The table below lists the mean nearest-neighbour distance and surface energy of 12 films with (111) faces, calculated with PET-OMat-S in UPET.

| crystal | crystal structure | film | mean nearest-neighbour distance (Å) | surface energy (J/m²) |
|---|---|---|---|---|
| LaB6(111) | Pm-3m | 9.5 Å | 1.832 | 1.6 |
| Ir2P(111) | antifluorite | 16.1 Å | 2.403 | 1.9 |
| Fe3Ni(111) | Cu3Au type | 4.0 Å | 2.453 | 2.2 |
| InNi3(111) | Cu3Au type | 4.3 Å | 2.490 | 1.3 |
| Cu(111) | fcc | 10.3 Å | 2.549 | 1.4 |
| Li2Se(111) | antifluorite | 13.7 Å | 2.573 | 0.3 |
| NiW3(111) | Cu3Au type | 6.7 Å | 2.704 | 2.8 |
| LiPd3(111) | Cu3Au type | 4.5 Å | 2.706 | 1.2 |
| ScAl3(111) | Cu3Au type | 11.8 Å | 2.874 | 1.1 |
| Ag(111) | fcc | 21.5 Å | 2.930 | 0.7 |
| Au(111) | fcc | 14.1 Å | 2.931 | 0.6 |
| La3In(111) | Cu3Au type | 11.7 Å | 3.452 | 0.6 |

If the crystals are compared in pairs, the one with the larger mean nearest-neighbour distance usually has the lower surface energy. The trend does not hold everywhere. Compare NiW3(111) and LaB6(111), with a mean nearest-neighbour distance of 2.704 Å and 1.832 Å respectively. Although NiW3(111) has the larger mean nearest-neighbour distance, its surface energy of 2.8 J/m² is higher than the 1.6 J/m² found for LaB6(111). The surface energy ranges from 0.3 J/m² for Li2Se(111) to 2.8 J/m² for NiW3(111).